Density of states near the Fermi level, change in volume per atom and distance to the site's neighbours for a set of point defects in crystals that contain tin

Calculated with PBEsol in VASP 6.6.1, the density of states near the Fermi level, change in volume per atom and distance to the site's neighbours of 10 point defects in crystals that contain tin are collected in the table below.

| crystal | crystal structure | defect | DOS within 0.4 eV of the Fermi level (states/eV per atom) | change in volume (%) | mean distance to neighbours (Å) |
|---|---|---|---|---|---|
| HfSnTe2S2 | Imma | Bi-doped, cell of 24 atoms | 0.23 | 11.90 | 2.785 |
| Sc2SnS4 | P4/mmm | 25% N | 0.13 | −7.75 | 2.574 |
| Zr6AlSn | Pm-3 | Ge-doped, cell of 32 atoms | 1.20 | −0.46 | 3.051 |
| Si4GeSn3 | R3m | 25% Al | 0.20 | 1.80 | 2.678 |
| Hf2SnC | P6_3/mmc | Al-doped, cell of 32 atoms | 0.34 | −0.63 | 3.155 |
| Rh2Sn | Pnma | 25% In | 0.74 | −0.28 | 2.747 |
| Cu2AuSn | Amm2 | 25% Li | 0.27 | 0.47 | 2.795 |
| Si5Sn7 | P3m1 | 14.3% Al | 0.22 | −3.37 | 2.648 |
| Si4GeSn | Cm | P-doped, cell of 36 atoms | 0.12 | −0.21 | 2.414 |
| AuSn | NiAs type | 25% Al | 0.32 | −5.20 | 2.768 |

As a general tendency, a larger distance to the site's neighbours goes with a higher density of states near the Fermi level in this table. Compare Cu2AuSn with 25% Li with Rh2Sn with 25% In. The distance to the site's neighbours of Cu2AuSn with 25% Li is larger (2.795 Å against 2.747 Å), yet its density of states near the Fermi level (0.27 states/eV per atom) is lower than that of Rh2Sn with 25% In (0.74 states/eV per atom). Of all entries, Al-doped Hf2SnC has the largest distance to the site's neighbours at 3.155 Å, while P-doped Si4GeSn has the smallest at 2.414 Å. The 3 crystals that contain silicon have a mean distance to the site's neighbours of 2.580 Å. The others average 2.839 Å.